Below are 13 crystals of space group P-43m. We calculated their density, band gap and lattice parameter a with vdW-DF-cx, using SIESTA 5.4.2. Note the difference: the mean atomic mass is not computed. It is fixed by the formula.

| crystal | density (g/cm³) | band gap (eV) | mean atomic mass (u) | a (Å) |
|---|---|---|---|---|
| InB3Sb4 | 5.90 | 0.00 | 79 | 5.6294 |
| Cd4Te3Se | 5.79 | 0.64 | 114 | 6.3921 |
| Cd4TeSe3 | 5.71 | 0.57 | 102 | 6.1880 |
| GaIn3As4 | 5.35 | 0.00 | 89 | 6.0496 |
| Cu3AgBr4 | 5.25 | 0.78 | 77 | 5.8024 |
| Zn4TeSe3 | 5.24 | 1.10 | 78 | 5.8307 |
| In4As3P | 5.24 | 0.00 | 89 | 6.0972 |
| CuAg3Br4 | 5.23 | 0.84 | 88 | 6.0780 |
| TaCu3S4 | 5.07 | 1.94 | 62 | 5.4711 |
| In4AsP3 | 4.84 | 0.27 | 78 | 5.9911 |
| Mg3Sb2As4 | 3.95 | 0.00 | 68 | 6.3735 |
| Mg3Sb2P4 | 3.11 | 0.00 | 49 | 6.1740 |
| LiAlF4 | 2.48 | 6.97 | 18 | 4.1894 |

InB3Sb4 has the highest density in the table, with 5.90 g/cm³. LiAlF4 has the lowest density, with 2.48 g/cm³. Crystals with a higher density tend to have a higher mean atomic mass as well.

Take Cu3AgBr4 and CuAg3Br4. The density of Cu3AgBr4 is higher (5.25 g/cm³ vs. 5.23 g/cm³), but its mean atomic mass is lower (77 u vs. 88 u). This goes against the trend. To get the density, divide the mean atomic mass by the volume per atom. Use u and Å³, then multiply by 1.6605. The result is in g/cm³.